Calculated values (SevenNet-l3i5, SevenNet 0.13.0) of the elastic constant C44, volume per atom and shear modulus are tabulated for 13 crystals that contain gallium. The mean atomic mass requires no calculation beyond the formula.

| crystal | structure | C44 (GPa) | mean atomic mass (u) | volume per atom (Å³) | shear modulus (GPa) |
|---|---|---|---|---|---|
| LuGaO3 | P6_3cm | 104.10 | 58.5 | 12.05 | 79 |
| Lu3GaO6 | R3 | 65.30 | 69.1 | 12.66 | 65 |
| Ga2InBiO6 | R3 | 50.79 | 55.9 | 12.35 | 53 |
| ScTiGa2O6 | R3 | 54.55 | 32.8 | 10.77 | 60 |
| ScGaIn2O6 | P-6m2 | 68.87 | 44.0 | 12.63 | 62 |
| GaB3Sb2P2 | R3m | 48.90 | 51.0 | 16.78 | 53 |
| LaGa2BiO6 | P4/mmm | 94.09 | 58.3 | 11.93 | 85 |
| Sc3GaN4 | P-43m | 66.46 | 32.6 | 13.96 | 48 |
| YSc2Ga2N5 | I-4m2 | 61.68 | 38.8 | 14.18 | 51 |
| TaGaC2 | P6_3mc | 60.58 | 68.7 | 13.25 | 59 |
| Sc2GaInS6 | R3 | 18.98 | 46.7 | 21.17 | 23 |
| CeGa2Ir2 | I4/mmm | 25.80 | 132.8 | 18.53 | 27 |
| ScGaO3 | P6_3cm | 104.04 | 32.5 | 11.23 | 77 |

- The highest elastic constant C44 in the table is found for LuGaO3 (104.10 GPa), the lowest for Sc2GaInS6 (18.98 GPa).
- A tendency is seen for the shear modulus to be higher in crystals whose elastic constant C44 is higher.
- Sc3GaN4 and ScTiGa2O6 run against this. Sc3GaN4 has the higher elastic constant C44 (66.46 GPa against 54.55 GPa), but its shear modulus, 48 GPa, is lower than the 60 GPa of ScTiGa2O6.
- A mean elastic constant C44 of 77.39 GPa is found for the 7 crystals that contain oxygen, against 47.07 GPa for the rest.